We calculated the mean nearest-neighbour distance, electron affinity and minimum direct gap of 15 films with (100) faces with LDA as implemented in VASP, and the table that follows reports the values obtained.

```
crystal          crystal structure                     film  mean nearest-neighbour distance (Å)  electron affinity (eV)  minimum direct gap (eV)
SnO2(100)                 I4_1/amd                    6.0 Å                                 2.00                    5.54                     1.37
Al3As2P(100)                 I-4m2                    5.9 Å                                 2.39                    5.33                     0.50
Ag2HgSiTe4(100)              I-42m                    9.3 Å                                 2.58                    4.96                     0.60
Zr2TeSO2(100)                 P2_1                   11.6 Å                                 2.24                    4.56                     1.19
Al2InAs3(100)                I-4m2                    8.2 Å                                 2.46                    4.38                     1.37
Al2InSb2As(100)              I-4m2                    8.6 Å                                 2.57                    4.33                     0.66
TaNbO5(100)                 Pmn2_1                    3.8 Å                                 1.85                    4.31                     2.84
Ga2InSb3(100)                I-4m2                    4.4 Å                                 2.62                    4.24                     0.66
TaAlO4(100)                  I-4m2                    7.6 Å                                 1.85                    4.18                     3.30
GaInSb2(100)                Pmn2_1                    4.4 Å                                 2.63                    4.01                     1.21
Zn5TeS4(100)                 I-4m2                    7.7 Å                                 2.29                    3.80                     1.38
Sr2TiSnO6(100)                I4/m                    5.5 Å                                 1.99                    2.70                     3.22
Li2HfO3(100)                  C2/m                   18.7 Å                                 1.97                    2.22                     4.60
Sr2HfTiO6(100)                I4/m                    5.5 Å                                 1.99                    2.09                     3.60
Ba2Cu2O3(100)                    –  13 Å, Ba at the surface                                 1.96                    1.92                     1.87
```

As a rule, though not without exceptions, the crystals with a larger minimum direct gap are those with a smaller mean nearest-neighbour distance. One pair that departs from this trend is GaInSb2(100) and Al3As2P(100). Although the minimum direct gap of GaInSb2(100) is larger (1.21 eV compared with 0.50 eV), its mean nearest-neighbour distance of 2.63 Å is larger than the 2.39 Å found for Al3As2P(100).